This page collects calculated net spin moments per atom for 7 crystals that contain oxygen. The calculations were carried out in the unnamed code at the HSE06 level. The calculations were done on structures that had previously been relaxed with PBE. No calculation is needed for the mean atomic mass, which is given by the formula.

```json
[
  {"crystal": "TiVO4", "structure": "C2/c", "mean atomic mass (u)": 27.13, "net moment per atom (μB)": 0.167},
  {"crystal": "TiV3O8", "structure": "Pmmm", "mean atomic mass (u)": 27.39, "net moment per atom (μB)": 0.250},
  {"crystal": "HfTi2VO8", "structure": "Pmmm", "mean atomic mass (u)": 37.76, "net moment per atom (μB)": 0.083},
  {"crystal": "TiFe2BiO6", "structure": "R3", "mean atomic mass (u)": 46.45, "net moment per atom (μB)": 0.100},
  {"crystal": "La2TiCoO6", "structure": "Fm-3m", "mean atomic mass (u)": 48.06, "net moment per atom (μB)": 0.300},
  {"crystal": "VBiO3", "structure": "R3m", "mean atomic mass (u)": 61.58, "net moment per atom (μB)": 0.400},
  {"crystal": "SrEuO2", "structure": "Pm", "mean atomic mass (u)": 67.89, "net moment per atom (μB)": 1.750}
]
```

Of all crystals in the table, HfTi2VO8 has the smallest net spin moment per atom (0.083 μB) and SrEuO2 the largest (1.750 μB). When the crystals are compared by net spin moment per atom, those with the larger values are mostly found to have a higher mean atomic mass too. TiVO4 and HfTi2VO8 go against this. Although the net spin moment per atom of TiVO4 (0.167 μB) is larger than that of HfTi2VO8 (0.083 μB), a lower mean atomic mass is obtained for TiVO4: 27.13 u against 37.76 u.